The table below lists the mean nearest-neighbour distance and surface energy of 8 films that contain titanium, calculated with rigid-ion Morse in LAMMPS.

| crystal | crystal structure | film | mean nearest-neighbour distance (Å) | surface energy (J/m²) |
|---|---|---|---|---|
| ZrTiO4(100) | P-42_1m | 7.2 Å | 1.90 | 2.120 |
| TiO2(001) | P4_2/mnm | 8.9 Å | 1.85 | 2.105 |
| TiSnO4(100) | Pmn2_1 | 6.2 Å | 1.85 | 2.064 |
| MgTiO3(11-20) | R-3 | 7.6 Å | 1.88 | 1.747 |
| TiGeO4(010) | Cmmm | 16.1 Å | 1.88 | 1.736 |
| Sr2ZrTiO6(100) | I4/m | 8.4 Å | 2.05 | 1.717 |
| SrCaTi2O6(100) | I-42m | 8.2 Å | 1.99 | 1.564 |
| Sr2TiO4(100) | I4/mmm | 5.8 Å | 2.11 | 1.096 |

There is a general tendency for the surface energy to fall as the mean nearest-neighbour distance rises: a larger mean nearest-neighbour distance mostly goes with a lower surface energy. Compare ZrTiO4(100) with TiSnO4(100): ZrTiO4(100) has the larger mean nearest-neighbour distance (1.90 Å against 1.85 Å) but the higher surface energy (2.120 J/m² against 2.064 J/m²).